### Computed Fermi velocity and density of states near the Fermi level, crystals that contain boron

Entries: 6 crystals that contain boron. Columns: Fermi velocity and density of states near the Fermi level, as calculated with PBEsol in CP2K. Geometries come from an earlier relaxation with r2SCAN. The mean atomic mass is not a calculated result. It follows from the formula.

| crystal | structure | mean Fermi velocity (×10⁵ m/s) | DOS within 0.2 eV of the Fermi level (states/eV per atom) | mean atomic mass (u) |
|---|---|---|---|---|
| MoB | Cmcm | 5.717 | 0.5 | 53.4 |
| PtB | Cmcm | 5.627 | 0.4 | 102.9 |
| InBSb2 | P3m1 | 4.742 | 0.2 | 92.3 |
| NiB | Cmcm | 4.691 | 0.3 | 34.8 |
| FeB | Cmcm | 3.354 | 0.6 | 33.3 |
| CoB | Cmcm | 3.168 | 0.4 | 34.9 |

The Fermi velocity is highest for MoB and lowest for CoB, at 5.717 ×10⁵ m/s and 3.168 ×10⁵ m/s. In most cases a higher mean atomic mass comes with a higher Fermi velocity.

Not every pair follows this. For PtB the mean atomic mass is 102.9 u, for MoB it is 53.4 u, yet the Fermi velocity of PtB, at 5.627 ×10⁵ m/s, is lower than the 5.717 ×10⁵ m/s of MoB. The mean atomic mass of NiB is 34.8 u, that of CoB is 34.9 u, nearly the same. The Fermi velocity is 4.691 ×10⁵ m/s for NiB but 3.168 ×10⁵ m/s for CoB.